# Crystals of space group I4_1/amd that contain indium: computed lattice parameter a, band gap and density

The table lists lattice parameter a, band gap and density for 6 crystals of space group I4_1/amd that contain indium, calculated at the PBEsol level with GPAW 26.7.0.

```
crystal  a (Å)  band gap (eV)  density (g/cm³)
VInO4     6.80           2.53             5.22
InPO4     6.72           3.12             5.23
In        5.85           0.00             7.28
InAgSe2   5.54           0.00             7.28
InCuSe2   5.45           0.00             7.01
YInN2     4.82           1.30             7.16
```

Crystals with a larger band gap mostly have a lower density, though not without exception. InPO4 and VInO4 go against this tendency: InPO4 has the larger band gap (3.12 eV against 2.53 eV), yet its density is higher (5.23 g/cm³ against 5.22 g/cm³).